Films that contain aluminium: calculated band gap, ionisation energy and electron affinity

Listed below are band gap, ionisation energy and electron affinity for 16 films that contain aluminium. None of the values is measured, since all come from HSE06 calculations in VASP 6.6.1. The crystal structures were relaxed beforehand with PBE.

```
crystal             crystal structure                    film  band gap (eV)  ionisation energy (eV)  electron affinity (eV)
Al5SbAs3P(010)                   Imm2                   8.2 Å           1.45                     5.4                    3.99
AlAs(110)                 zinc blende                   8.1 Å           1.87                     5.8                    3.97
AlInBiSb(11-20)                   R3m                   6.9 Å           0.51                     4.8                    4.34
AlIn2SbAs2(11-20)                P3m1                   8.7 Å           1.59                     5.3                    3.74
Al5B5Sb2As8(11-20)                  –  9 Å, Sb at the surface           1.03                     5.2                    4.13
AlSb(110)                 zinc blende                   6.6 Å           0.57                     5.3                    4.75
Al2Ga2InAs5(010)                   Cm                   4.1 Å           2.39                     5.8                    3.44
Al2SbAs(11-20)                    R3m                   8.5 Å           1.54                     5.5                    3.94
AlN(110)                  zinc blende                   4.7 Å           2.76                     6.0                    3.23
AlGaSbAs(11-20)                  P3m1                   8.5 Å           1.79                     5.5                    3.68
Sc4AlInN6(010)                   Cmmm                  20.2 Å           1.51                     4.4                    2.92
Al4InAs2P3(010)                    Cm                   4.0 Å           2.80                     6.2                    3.40
Al3AsP2(11-20)                   P3m1                   7.9 Å           2.00                     6.1                    4.08
AlInSbAs(11-20)                   R3m                   4.4 Å           2.14                     5.6                    3.45
GaAlAs2(11-20)                    R3m                   4.1 Å           2.46                     5.9                    3.43
GaAlSb2(11-20)                    R3m                   4.4 Å           1.83                     5.4                    3.58
```

Of the crystals listed, Al4InAs2P3(010) has the largest band gap, at 2.80 eV. The smallest band gap belongs to AlInBiSb(11-20), at 0.51 eV. In most cases, a higher ionisation energy goes with a larger band gap. AlSb(110) runs against this tendency when compared with Sc4AlInN6(010). Its ionisation energy is higher, with 5.3 eV as opposed to 4.4 eV. Its band gap, however, is smaller, with 0.57 eV as opposed to 1.51 eV. A mean band gap of 1.38 eV is found for the 9 crystals that contain antimony. The other crystals give a mean of 2.26 eV.